**Films with (11-20) faces and their mean nearest-neighbour distance and surface energy**

The table below lists the mean nearest-neighbour distance and surface energy of 8 films with (11-20) faces, as calculated with SevenNet-l3i5 in SevenNet.

| crystal | crystal structure | film | mean nearest-neighbour distance (Å) | surface energy (J/m²) |
|---|---|---|---|---|
| GaInSb2(11-20) | P3m1 | 6.8 Å | 2.6958 | 0.30 |
| Al3AsP2(11-20) | P3m1 | 3.9 Å | 2.3422 | 0.68 |
| ScAlMgO4(11-20) | R3m | 6.5 Å | 1.9008 | 1.16 |
| LiCoO2(11-20) | R-3m | 4.2 Å | 1.8606 | 1.19 |
| CrP(11-20) | NiAs type | 9.1 Å | 2.2567 | 1.21 |
| NbB2(11-20) | P6/mmm | 7.7 Å | 1.9787 | 2.00 |
| TiNbAl2Ru4(11-20) | R-3m | 6.4 Å | 2.5681 | 2.20 |
| TaMoC2(11-20) | P-6m2 | 5.9 Å | 2.0935 | 2.83 |

No clear connection between the mean nearest-neighbour distance and the surface energy can be seen among these crystals. The surface energy ranges from 0.30 J/m² for GaInSb2(11-20) to 2.83 J/m² for TaMoC2(11-20).